Band gap and ionisation energy across films with (11-20) faces that contain nitrogen

The band gap and ionisation energy below are computed values. We got them with LDA in VASP, for 8 films with (11-20) faces that contain nitrogen. The structures weren't relaxed with the same method. That was done beforehand with r2SCAN.

```
crystal           crystal structure   film  band gap (eV)  ionisation energy (eV)
Ga2PN(11-20)                    R3m  3.5 Å           2.29                     5.9
Al3GaP2N2(11-20)               P3m1  8.7 Å           0.92                     5.3
Al2In2P3N(11-20)               P3m1  9.6 Å           0.74                     5.5
In3AsPN(11-20)                 P3m1  7.9 Å           0.58                     5.3
MgSiN2(11-20)                  R-3m  4.2 Å           0.50                     4.3
MgZn2N2(11-20)                P-3m1  9.9 Å           0.45                     4.7
SrZn2N2(11-20)                P-3m1  7.1 Å           0.34                     3.7
B2PN(11-20)                     R3m  8.7 Å           0.19                     5.1
```

Put the ionisation energy next to the band gap. Mostly, when one goes up, so does the other. Here's an exception. The ionisation energy of B2PN(11-20), 5.1 eV, is higher than the 4.3 eV of MgSiN2(11-20). Even so, the band gap of B2PN(11-20) is smaller: 0.19 eV, where MgSiN2(11-20) has 0.50 eV. Split the table. The 5 crystals that contain phosphorus have a mean ionisation energy of 5.4 eV. The others have 4.2 eV. Which crystal has the highest ionisation energy? That's Ga2PN(11-20), at 5.9 eV. The lowest belongs to SrZn2N2(11-20), at 3.7 eV.